Crystals that contain arsenic: calculated transverse speed of sound, longitudinal speed of sound and volume per atom

Here are the transverse speed of sound, longitudinal speed of sound and volume per atom I calculated for 16 crystals that contain arsenic, using SevenNet-l3i5 as implemented in SevenNet 0.13.0.

| crystal | structure | transverse speed of sound (km/s) | longitudinal speed of sound (km/s) | volume per atom (Å³) |
|---|---|---|---|---|
| In5Sb2As2P | Imm2 | 1.9 | 3.620 | 31.546 |
| CdSiSbAs | I2_12_12_1 | 1.7 | 3.620 | 27.965 |
| Ga4In4SbAs6P | Pm | 2.2 | 4.019 | 27.085 |
| Al3SbAs2 | C222 | 2.7 | 5.055 | 26.111 |
| Al2GaSbAs2 | I-4m2 | 2.5 | 4.749 | 26.054 |
| Mg4AsCl5 | P-62m | 2.3 | 4.861 | 25.617 |
| Ga4Sb2AsP | R3m | 2.2 | 4.028 | 25.510 |
| InAs | rock salt | 1.8 | 3.624 | 23.864 |
| Al2Ga2As3P | Fmm2 | 2.8 | 5.213 | 22.879 |
| Zn2Ge2As3P | C2 | 2.2 | 4.497 | 22.735 |
| La2AsO2 | I4/mmm | 2.1 | 3.871 | 21.067 |
| Nb2As3 | C2/m | 2.4 | 4.550 | 19.222 |
| LiAg2AsO4 | I-42m | 1.4 | 3.799 | 13.925 |
| Cr2AlAs | P2_1 | 3.1 | 6.076 | 13.712 |
| V6AlAs | Pm-3 | 2.7 | 6.028 | 13.695 |
| B3AsO6 | C2 | 3.3 | 5.641 | 11.341 |

The transverse speed of sound follows the longitudinal speed of sound fairly well, in the sense that crystals whose longitudinal speed of sound is higher mostly have a higher transverse speed of sound too. An example that does not follow the pattern is LiAg2AsO4, whose longitudinal speed of sound of 3.799 km/s exceeds the 3.620 km/s of In5Sb2As2P, while the transverse speed of sound of LiAg2AsO4 (1.4 km/s) is lower than that of In5Sb2As2P (1.9 km/s).

Keep in mind that these calculations say nothing about whether every one of these crystals can be made, and some are known only on paper.